Point defects in crystals that contain silicon, calculated density of states near the Fermi level and defect formation energy

We calculated density of states near the Fermi level and defect formation energy for 8 point defects in crystals that contain silicon with PBE. Quantum ESPRESSO was used for all runs. The results are listed below.

```json
[
  {"crystal": "La2SiGe", "crystal structure": "Amm2", "defect": "La vacancy (15-fold site), cell of 31 atoms", "DOS within 0.4 eV of the Fermi level (states/eV per atom)": 0.810, "defect formation energy (eV)": 2.659},
  {"crystal": "Ti4Si3Ge", "crystal structure": "Cmmm", "defect": "Ge-on-Si antisite (next to 2 Ge, 2 Si and 8 Ti), cell of 32 atoms", "DOS within 0.4 eV of the Fermi level (states/eV per atom)": 0.645, "defect formation energy (eV)": 0.145},
  {"crystal": "TiMoSi2", "crystal structure": "Pmn2_1", "defect": "Si-on-Ti antisite, cell of 32 atoms", "DOS within 0.4 eV of the Fermi level (states/eV per atom)": 0.581, "defect formation energy (eV)": 3.609},
  {"crystal": "TaSi2", "crystal structure": "Fddd", "defect": "B interstitial, cell of 37 atoms", "DOS within 0.4 eV of the Fermi level (states/eV per atom)": 0.325, "defect formation energy (eV)": 2.518},
  {"crystal": "HfTiSi4", "crystal structure": "Amm2", "defect": "Si vacancy (site 3 of 4), cell of 29 atoms", "DOS within 0.4 eV of the Fermi level (states/eV per atom)": 0.301, "defect formation energy (eV)": 1.377},
  {"crystal": "SiGeSn2", "crystal structure": "P3m1", "defect": "Li interstitial, cell of 37 atoms", "DOS within 0.4 eV of the Fermi level (states/eV per atom)": 0.291, "defect formation energy (eV)": -0.237},
  {"crystal": "PdPt2IrSi4", "crystal structure": "Pm", "defect": "Ir-on-Pt antisite (next to 2 Pd, 2 Pt and 6 Si), cell of 32 atoms", "DOS within 0.4 eV of the Fermi level (states/eV per atom)": 0.231, "defect formation energy (eV)": -0.107},
  {"crystal": "ZrSiC2", "crystal structure": "Pmc2_1", "defect": "Si vacancy, cell of 31 atoms", "DOS within 0.4 eV of the Fermi level (states/eV per atom)": 0.126, "defect formation energy (eV)": 3.865}
]
```

The Si vacancy in ZrSiC2 and the Li interstitial in SiGeSn2 mark the two ends of the defect formation energy range. The value is 3.865 eV for the Si vacancy in ZrSiC2 and −0.237 eV for the Li interstitial in SiGeSn2. In this table the density of states near the Fermi level and the defect formation energy show no clear relation.

All defects are neutral, and their energies refer to atoms exchanged with the pure elements.